**Crystals of three elements and their density and volume per atom**

This table holds the density and volume per atom of 10 crystals of three elements. The numbers come from PBEsol calculations run in VASP. The mean atomic mass is not a calculated result. It follows from the formula.

```
crystal,density (g/cm³),volume per atom (Å³),mean atomic mass (u)
TiNbS4 (Pmn2_1),4.0,18.495,44.8
NaAgO (P-42m),4.3,18.786,49.0
In2AsP (Pmc2_1),5.2,26.761,83.9
CdHg3S4 (R3m),6.9,25.346,105.3
HfNb2O6 (I4/mmm),8.3,10.239,51.1
GaBiO3 (R3c),9.0,12.047,65.3
GaAuTe2 (R-3m),9.2,23.627,130.5
TaNbAs2 (P3m1),9.7,18.065,105.9
Fe3Co2Pd7 (P-4m2),10.7,13.280,85.9
AgAu2Pt (F-43m),17.7,16.387,174.2
```

The density spans from 4.0 g/cm³ for TiNbS4 to 17.7 g/cm³ for AgAu2Pt. As a rule, a higher density comes with a higher mean atomic mass. There may be exceptions. Compare HfNb2O6 (density 8.3 g/cm³, mean atomic mass 51.1 u) with In2AsP (density 5.2 g/cm³, mean atomic mass 83.9 u). HfNb2O6 has the higher density, yet the lower mean atomic mass. Here the atomic mass does not decide the result. The atoms of In2AsP are heavier, yet it is the less dense crystal. Each atom has 26.761 Å³ of space, against 10.239 Å³ in HfNb2O6. Since density is mean atomic mass over volume per atom, that is the reason.